### Results for crystals of three elements: Young's modulus, Poisson's ratio, band gap and elastic constant C44

The following table holds calculated Young's modulus, Poisson's ratio, band gap and elastic constant C44 for 7 crystals of three elements. The calculations used PBE and were run in CP2K 2026.2.

| crystal | structure | Young's modulus (GPa) | Poisson's ratio | band gap (eV) | C44 (GPa) |
|---|---|---|---|---|---|
| Ta3WC4 | Pm-3m | 556.70 | 0.23 | 0.0 | 178 |
| B2SbP | P-4m2 | 258.32 | 0.15 | 0.6 | 128 |
| SnSiO4 | I-4m2 | 176.37 | 0.32 | 1.5 | 70 |
| Si4GeC | P3m1 | 165.64 | 0.22 | 0.0 | 63 |
| LuNiSb | half-Heusler | 149.35 | 0.24 | 0.2 | 56 |
| ZrCdN2 | R-3m | 149.55 | 0.35 | 1.7 | 20 |
| LuTaO4 | I4_1/amd | 98.46 | 0.38 | 4.3 | 17 |

In most cases, where the band gap is larger, the Poisson's ratio is higher too. The tendency does not hold for B2SbP and Ta3WC4. Although B2SbP has a larger band gap (0.6 eV, compared with 0.0 eV), its Poisson's ratio is lower: 0.15 against 0.23.